### Comparing crystals that contain beryllium by maximum atomic spin moment and mean nearest-neighbour distance

In this example, VASP 6.6.1 and PBEsol were used to calculate the maximum atomic spin moment and mean nearest-neighbour distance for 13 crystals that contain beryllium, and the results are collected in the table below.

| crystal | max. spin moment of an atom (μB) | mean nearest-neighbour distance (Å) |
|---|---|---|
| MnBe3AgAu3 (R3) | 3.698 | 2.4438 |
| MnBe3CdAu3 (R3) | 3.651 | 2.4357 |
| LiMnBe3Au3 (R3) | 3.589 | 2.4274 |
| BeFeCo2 (P4/mmm) | 2.405 | 2.3321 |
| BeFeCo2 (Heusler) | 2.390 | 2.3289 |
| MnBeSe2 (P-4m2) | 4.243 | 2.3175 |
| TaVBe2P2 (P-6m2) | 0.694 | 2.2288 |
| MnBeSeS (Pmm2) | 4.221 | 2.2281 |
| Be2Fe (P6_3/mmc) | 1.822 | 2.1550 |
| VBe12 (I4/mmm) | 0.324 | 2.1403 |
| MnBe12 (I4/mmm) | 1.606 | 2.1256 |
| VBeN2 (P6_3/mmc) | 0.502 | 1.9385 |
| BeCu3O4 (P3m1) | 0.216 | 1.8008 |

Next, compare maximum atomic spin moment and mean nearest-neighbour distance. In this table, a larger maximum atomic spin moment usually goes along with a larger mean nearest-neighbour distance. Not every pair follows it. Compare MnBeSeS and BeFeCo2 (P4/mmm): the maximum atomic spin moment of MnBeSeS is 4.221 μB, that of BeFeCo2 (P4/mmm) is 2.405 μB, but for the mean nearest-neighbour distance we find 2.2281 Å for MnBeSeS and 2.3321 Å for BeFeCo2 (P4/mmm), so the mean nearest-neighbour distance of MnBeSeS is smaller.

Another counterexample comes from MnBeSe2 and MnBe3CdAu3. If you look at the maximum atomic spin moment, MnBeSe2 has the larger value (4.243 μB against 3.651 μB). Now look at the mean nearest-neighbour distance. Here MnBeSe2 has 2.3175 Å and MnBe3CdAu3 has 2.4357 Å, so the mean nearest-neighbour distance of MnBeSe2 is smaller than that of MnBe3CdAu3. Splitting the table into two groups helps. Those that contain manganese, 6 crystals in all, average 3.501 μB in maximum atomic spin moment, compared with 1.193 μB for the rest. Among these crystals, MnBeSe2 has the largest maximum atomic spin moment (4.243 μB). The smallest value, 0.216 μB, is found for BeCu3O4.